### Computed maximum atomic spin moment, maximum shift of a host atom and outward shift of the neighbours of selected point defects in crystals that contain silicon

For 6 point defects in crystals that contain silicon, the maximum atomic spin moment, maximum shift of a host atom and outward shift of the neighbours were calculated with r2SCAN using GPAW 26.7.0, and the results are given below.

| crystal | crystal structure | defect | max. spin moment of an atom (μB) | max. shift of a host atom (Å) | mean outward shift of neighbours (Å) |
|---|---|---|---|---|---|
| SiC | wurtzite | Si vacancy, cell of 35 atoms | 0.234 | 0.181 | 0.18 |
| Si3SnO8 | Cmmm | Si vacancy (site 1 of 2), cell of 23 atoms | 0.402 | 0.255 | 0.15 |
| HfSiC2 | R3m | Hf vacancy, cell of 27 atoms | 0.260 | 0.213 | 0.01 |
| Si3Ge3N8 | C2 | N vacancy (site 3 of 4), cell of 27 atoms | 0.227 | 0.281 | -0.04 |
| Si9Ge | Cm | Si vacancy (site 8 of 9), cell of 29 atoms | 0.172 | 0.124 | -0.09 |
| SiGe5N8 | Pm | N vacancy (site 1 of 8), cell of 27 atoms | 0.146 | 0.284 | -0.10 |

The maximum atomic spin moment and the outward shift of the neighbours tend to rise together: a larger maximum atomic spin moment usually goes with a larger outward shift of the neighbours. The Si vacancy in Si3SnO8 and the Si vacancy in SiC break the pattern. The maximum atomic spin moment is 0.402 μB for the Si vacancy in Si3SnO8 and 0.234 μB for the Si vacancy in SiC, yet the outward shift of the neighbours of the Si vacancy in Si3SnO8, 0.15 Å, is smaller than the 0.18 Å of the Si vacancy in SiC. The outward shift of the neighbours of the Si vacancy in SiC, 0.18 Å, is the largest value in the table, and that of the N vacancy in SiGe5N8, -0.10 Å, is the smallest. Grouping the crystals shows that the 3 which contain germanium reach a mean outward shift of the neighbours of -0.08 Å, against 0.11 Å for the others.